Calculations with PBE in VASP gave minimum direct gaps for 9 crystals of space group Cmm2 that contain oxygen. The results are listed below. Before these calculations, the structures had been relaxed with PBEsol. The mean atomic mass is not a calculated result. It follows from the formula.

| crystal | minimum direct gap (eV) | mean atomic mass (u) |
|---|---|---|
| Hf2SiSnO8 | 2.964 | 52.6 |
| Zr2SiSnO8 | 2.879 | 38.1 |
| HfSiGe2O8 | 2.308 | 40.0 |
| ZrSiGe2O8 | 2.294 | 32.7 |
| HfSiSn2O8 | 2.095 | 47.7 |
| SiGe2SnO8 | 1.798 | 35.0 |
| Ti2SiSnO8 | 1.681 | 30.9 |
| SiGeSn2O8 | 1.534 | 38.8 |
| SiGe2PbO8 | 0.805 | 42.4 |

Hf2SiSnO8 has the largest minimum direct gap in the table, 2.964 eV. The smallest minimum direct gap belongs to SiGe2PbO8, with 0.805 eV. In this table, the mean atomic mass does not follow the minimum direct gap in any clear way. Series with one element moving down a group: Ti2SiSnO8 1.681 eV, Zr2SiSnO8 2.879 eV, Hf2SiSnO8 2.964 eV. The minimum direct gap rises at each step. 5 crystals contain germanium. Their mean minimum direct gap is 1.748 eV. For the others it is 2.405 eV.